The table lists the distance to the site's neighbours, maximum gap near the Fermi level and maximum atomic spin moment of 11 point defects in crystals that contain tellurium. All values were calculated with r2SCAN in the unnamed code.

```
crystal     crystal structure                      defect  mean distance to neighbours (Å)  max. gap near the Fermi level (eV)  max. spin moment of an atom (μB)
GeTe                      R3m                     3.7% Cr                            2.946                                0.28                             3.963
PbTe                rock salt  Mo-doped, cell of 32 atoms                            2.995                                0.32                             3.164
Cu2HgSiTe4              I-42m  Bi-doped, cell of 40 atoms                            3.041                                0.36                             0.269
Na2Cu2TeO6               C2/m   P-doped, cell of 44 atoms                            2.225                                0.59                             0.650
CrIn2TeO8                Cmmm   F-doped, cell of 24 atoms                            2.013                                0.61                             2.477
ZnTe              zinc blende  Rh-doped, cell of 32 atoms                            2.642                                0.68                             1.556
Ga2TeS2                I4_1md                      25% As                            2.440                                1.16                             0.359
BeTe              zinc blende  Ge-doped, cell of 54 atoms                            2.365                                1.65                             0.403
BaTe2O6                  Cmcm   K-doped, cell of 36 atoms                            3.056                                1.66                             0.149
Ga2TeSe2               I4_1md  As-doped, cell of 30 atoms                            2.447                                1.67                             0.450
MgTe                      R3m  In-doped, cell of 42 atoms                            2.989                                1.79                             0.251
```

The maximum atomic spin moment is largest for GeTe with 3.7% Cr, at 3.963 μB. It is smallest for K-doped BaTe2O6, at 0.149 μB. Crystals with a larger maximum atomic spin moment mostly have a smaller maximum gap near the Fermi level. This is a trend, not a strict rule. Rh-doped ZnTe does not fit the trend when compared with Bi-doped Cu2HgSiTe4. It has the larger maximum atomic spin moment of the two (1.556 μB and 0.269 μB). However, its maximum gap near the Fermi level is larger (0.68 eV and 0.36 eV).